Computed mean nearest-neighbour distance and band gap for a set of crystals that contain bromine

The table below lists the mean nearest-neighbour distance and band gap of 9 crystals that contain bromine, as calculated with rev-vdW-DF2 in CP2K.

\begin{tabular}{lrr}
\hline
crystal & mean nearest-neighbour distance (Å) & band gap (eV) \\
\hline
Ge4Sb3Br3 (P2\_1/m) & 2.6938 & 0.000 \\
Na2PdI2Br4 (I4/mmm) & 2.8266 & 0.000 \\
Bi4Se4IBr3 (Pm) & 2.9133 & 1.226 \\
BaGeBr4 (P4/nmm) & 2.9170 & 2.290 \\
Cs2GeSnBr2Cl4 (I4/mmm) & 2.9353 & 0.678 \\
PbBrCl (Cmmm) & 2.9571 & 2.678 \\
CsRbCd2Br6 (Fm-3m) & 2.9997 & 0.630 \\
SrPbBr4 (P4/nmm) & 3.0415 & 2.321 \\
SrCaBr4 (R-3m) & 3.1019 & 3.784 \\
\hline
\end{tabular}

For most pairs of crystals in the table, the one whose band gap is larger also has the larger mean nearest-neighbour distance. The comparison between BaGeBr4 and CsRbCd2Br6 departs from this pattern, since BaGeBr4 has the larger band gap, 2.290 eV against 0.630 eV, while its mean nearest-neighbour distance is smaller, 2.9170 Å against 2.9997 Å. Among all entries, SrCaBr4 shows the largest mean nearest-neighbour distance and Ge4Sb3Br3 the smallest mean nearest-neighbour distance, with values of 3.1019 Å and 2.6938 Å respectively.